# Maximum gap near the Fermi level and distance to the site's neighbours of point defects in crystals that contain titanium

This table contains 15 point defects in crystals that contain titanium. Their maximum gap near the Fermi level and distance to the site's neighbours were computed with r2SCAN in VASP.

| crystal | crystal structure | defect | max. gap near the Fermi level (eV) | mean distance to neighbours (Å) |
|---|---|---|---|---|
| ZrHfTi2O8 | Cm | 16.7% Pd | 1.9 | 2.008 |
| TiSiC2 | P3m1 | Al-doped, cell of 48 atoms | 0.6 | 2.029 |
| PbTiO3 | P4mm | 16.7% Sc | 2.3 | 2.060 |
| Ba3Ti2SnO9 | Cmm2 | 5.56% N | 1.3 | 2.096 |
| HfTiO4 | P2_12_12 | Zr-doped, cell of 24 atoms | 3.1 | 2.097 |
| MgTiN2 | Pnma | O-doped, cell of 32 atoms | 1.2 | 2.118 |
| TiSnPb2O6 | R3m | In-doped, cell of 30 atoms | 0.5 | 2.268 |
| Zr2HfTiO8 | Cmmm | 25% La | 2.9 | 2.332 |
| TiSn3Se4S4 | Cm | F-doped, cell of 24 atoms | 0.3 | 2.446 |
| LaTiNO2 | I2_12_12_1 | 25% Cl | 1.3 | 2.465 |
| TiVO3 | R3c | 25% Pb | 0.3 | 2.503 |
| MgTiO3 | R-3 | 8.33% P | 1.1 | 2.529 |
| TiSn3S8 | R-3m | In-doped, cell of 24 atoms | 0.9 | 2.627 |
| SrCaTi2O6 | I-42m | Pb-doped, cell of 40 atoms | 2.5 | 2.772 |
| Sr2ZrTiO6 | I4/m | Ba-doped, cell of 30 atoms | 3.0 | 2.881 |

Nearly equal distance to the site's neighbours (2.096 Å for Ba3Ti2SnO9 with 5.56% N, 2.097 Å for Zr-doped HfTiO4) does not imply similar maximum gap near the Fermi level here, as the values of 1.3 eV and 3.1 eV show. No consistent connection is found here between distance to the site's neighbours and maximum gap near the Fermi level. Averaged over the 3 crystals that contain hafnium, the maximum gap near the Fermi level is 2.6 eV, compared with 1.3 eV for the rest of the table.